Calculated work function, density of states near the Fermi level and mean nearest-neighbour distance of films that contain zirconium

For each of 13 films that contain zirconium, the table records the work function, density of states near the Fermi level and mean nearest-neighbour distance as calculated with PBE in GPAW.

| crystal | crystal structure | film | work function (eV) | DOS within 0.2 eV of the Fermi level (states/eV per atom) | mean nearest-neighbour distance (Å) |
|---|---|---|---|---|---|
| Zr2CN(10-10) | R-3m | 4.7 Å | 4.1 | 0.56 | 2.12 |
| ZrTiC2(001) | – | 9 Å, Ti at the surface | 4.6 | 0.15 | 2.17 |
| ZrNbC2(11-20) | R-3m | 9.7 Å | 3.5 | 0.39 | 2.18 |
| ZrTa2C3(001) | Immm | 19.3 Å | 4.2 | 0.31 | 2.23 |
| ZrNiSi2(100) | Pmn2_1 | 7.7 Å | 4.0 | 0.35 | 2.43 |
| Zr2TiNiSi4(100) | – | 8 Å, Ni at the surface | 4.1 | 0.55 | 2.47 |
| ZrSi(010) | Pnma | 7.6 Å | 3.5 | 0.48 | 2.56 |
| Zr2SiGe(010) | P2_1/m | 7.7 Å | 3.5 | 0.52 | 2.60 |
| ZrPtGe2(100) | Pmn2_1 | 8.2 Å | 4.1 | 0.53 | 2.62 |
| ZrTiGe2(11-20) | P-6m2 | 4.0 Å | 4.1 | 1.05 | 2.64 |
| Zr2Ni(101) | I4/mcm | 10.2 Å | 3.5 | 1.21 | 2.64 |
| ZrTe(100) | Pnma | 11.1 Å | 4.5 | 0.81 | 2.91 |
| ZrSn2(010) | Fddd | 9.7 Å | 4.2 | 0.61 | 2.95 |

On the whole, the mean nearest-neighbour distance is larger where the density of states near the Fermi level is higher. The tendency does not hold for Zr2CN(10-10) and ZrNiSi2(100). With a density of states near the Fermi level of 0.56 states/eV per atom, Zr2CN(10-10) exceeds ZrNiSi2(100) (0.35 states/eV per atom), while its mean nearest-neighbour distance of 2.12 Å is smaller than the 2.43 Å of ZrNiSi2(100). A further exception is found in Zr2Ni(101) and ZrSn2(010). Although the density of states near the Fermi level of Zr2Ni(101) is higher, at 1.21 states/eV per atom compared with 0.61 states/eV per atom, its mean nearest-neighbour distance (2.64 Å) is smaller than that of ZrSn2(010) (2.95 Å). Crystals that contain carbon, 4 in number, show a mean density of states near the Fermi level of 0.35 states/eV per atom, compared with 0.68 states/eV per atom for the rest. Of the crystals listed, Zr2Ni(101) has the highest density of states near the Fermi level, at 1.21 states/eV per atom, and ZrTiC2(001) the lowest, at 0.15 states/eV per atom.